Crystals of space group Cm: effective hole mass and effective electron mass

For 9 crystals of space group Cm, the effective hole mass and effective electron mass listed here come from calculations with r2SCAN, carried out in VASP. All values refer to crystal structures that were relaxed beforehand with rev-vdW-DF2. The mean atomic mass shown alongside follows from the formula alone and is not a calculated result.

```
crystal    mean atomic mass (u)  hole mass (mₑ)  electron mass (mₑ)
MgGeO2                       32             1.8               0.770
GeSn7O8                      64             1.0               0.350
GaBiTeSe2                   113             0.3               0.338
SnPbO2                       89             1.5               0.337
Ge7SnSe8                     79             0.4               0.228
Sn8Se3S5                     84             0.3               0.216
Sn8Se5S3                     90             0.3               0.209
CdSnO2                       66             0.8               0.187
Zn7GeO8                      41             1.8               0.183
```

A mean effective hole mass of 0.3 mₑ for the 4 crystals that contain selenium stands against 1.4 mₑ for all the others. Broadly speaking, a larger effective hole mass goes hand in hand with a lower mean atomic mass in this table. The trend does not always hold. SnPbO2 has a larger effective hole mass than Ge7SnSe8 (1.5 mₑ against 0.4 mₑ), yet its mean atomic mass is higher: 89 u compared with 79 u.